The table lists the lattice parameter a and formation energy of 12 crystals of space group P4/m that contain boron, calculated with PBEsol in VASP 6.6.1. The column of mean atomic mass is taken from the formula alone.

| crystal | mean atomic mass (u) | a (Å) | formation energy (eV/atom) |
|---|---|---|---|
| HfNb5B4 | 69 | 6.2089 | -0.66 |
| MnCr4FeB4 | 36 | 5.4484 | -0.49 |
| LaNdB4C4 | 37 | 5.3712 | -0.48 |
| LaYB4C4 | 32 | 5.3641 | -0.47 |
| LaLuB4C4 | 41 | 5.3566 | -0.43 |
| SrZrB4C4 | 27 | 5.3504 | -0.30 |
| LaScB4C4 | 28 | 5.3424 | -0.39 |
| SrTiB4C4 | 23 | 5.3288 | -0.15 |
| CaZrB4C4 | 22 | 5.3109 | -0.37 |
| CaHfB4C4 | 31 | 5.3003 | -0.33 |
| CaTaB4C4 | 31 | 5.2877 | -0.12 |
| CaTiB4C4 | 18 | 5.2826 | -0.24 |

The lattice parameter a ranges from 5.2826 Å for CaTiB4C4 to 6.2089 Å for HfNb5B4. In most pairs of crystals, the one with the larger lattice parameter a has the lower formation energy. Compare SrZrB4C4 and CaZrB4C4: the lattice parameter a is 5.3504 Å against 5.3109 Å, so larger for SrZrB4C4, but the formation energy of SrZrB4C4, -0.30 eV/atom, is higher than the -0.37 eV/atom of CaZrB4C4. In the series CaTiB4C4 5.2826 Å, CaZrB4C4 5.3109 Å, CaHfB4C4 5.3003 Å, one element moves down its group, but the lattice parameter a does not change in one direction. LaYB4C4 and SrTiB4C4 almost match in lattice parameter a (5.3641 Å against 5.3288 Å). Their formation energies, -0.47 eV/atom and -0.15 eV/atom, do not.